Results for point defects in crystals that contain tantalum: density of states near the Fermi level and defect formation energy

The table lists the density of states near the Fermi level and defect formation energy of 6 point defects in crystals that contain tantalum, calculated with r2SCAN in VASP.

```
crystal,crystal structure,defect,DOS within 0.4 eV of the Fermi level (states/eV per atom),defect formation energy (eV)
Ta,bcc,"H interstitial, cell of 33 atoms",1.196,-0.5
Ta8W,I4/mmm,"W-on-Ta antisite (14-fold site), cell of 27 atoms",1.126,-0.1
TiTaSi4,F222,"Ta vacancy, cell of 47 atoms",0.290,3.7
Ta3B4,Immm,"B vacancy (9-fold site), cell of 34 atoms",0.234,1.5
TaNbP2,Cm,"H interstitial, cell of 37 atoms",0.199,-0.1
Zr3Ta2C5,R-3m,"Zr vacancy (site 2 of 2), cell of 29 atoms",0.180,6.4
```

In this table, the density of states near the Fermi level tends to fall as the defect formation energy rises. The Ta vacancy in TiTaSi4 has a higher defect formation energy than the H interstitial in TaNbP2 (3.7 eV against -0.1 eV), yet its density of states near the Fermi level is higher: 0.290 states/eV per atom against 0.199 states/eV per atom. The highest defect formation energy in the table belongs to the Zr vacancy in Zr3Ta2C5 (6.4 eV), the lowest to the H interstitial in Ta (-0.5 eV). All defects are neutral. Their energies are given for atoms exchanged with the pure elements.